Mean nearest-neighbour distance and density of selected crystals that contain iridium

The table below lists mean nearest-neighbour distance and density for 13 crystals that contain iridium, calculated with PBE in VASP 6.6.1. Unlike the other columns, mean atomic mass follows from the formula and was not calculated.

| crystal | structure | mean nearest-neighbour distance (Å) | density (g/cm³) | mean atomic mass (u) |
|---|---|---|---|---|
| SrCaIrO4 | I4mm | 2.098 | 6.661 | 54.8 |
| Al4NiIrRu2 | R-3m | 2.543 | 8.817 | 70.1 |
| Co4Ir | C2/m | 2.482 | 12.105 | 85.6 |
| Cu3Ir | R-3m | 2.579 | 12.348 | 95.7 |
| Mn2Ir2SiSn | Pmn2_1 | 2.520 | 11.223 | 106.9 |
| PtIrSi2 | Pmc2_1 | 2.422 | 12.343 | 110.9 |
| AlNiPtIr | R3m | 2.486 | 14.012 | 118.2 |
| NbIrGe | Pnma | 2.550 | 12.489 | 119.3 |
| Ni2Cu3PtIr3 | P31m | 2.600 | 15.043 | 120.0 |
| RhIr | P4/mmm | 2.719 | 17.191 | 147.6 |
| Ir4C | Pm-3m | 2.206 | 19.174 | 156.2 |
| PdIr3 | Cu3Au type | 2.748 | 19.335 | 170.8 |
| Pt2Ir | Immm | 2.757 | 21.157 | 194.1 |

Sorting by density roughly sorts by mean atomic mass as well, with a higher density usually meaning a higher mean atomic mass. Compare Co4Ir with Mn2Ir2SiSn: density 12.105 g/cm³ against 11.223 g/cm³, so Co4Ir has the higher density. Its mean atomic mass, 85.6 u, is still lower than the 106.9 u of Mn2Ir2SiSn. Volume per atom: 15.8 Å³ for Mn2Ir2SiSn, 11.7 Å³ for Co4Ir. With density equal to mean atomic mass over volume per atom, this difference is what makes Mn2Ir2SiSn less dense, even though its atoms are heavier.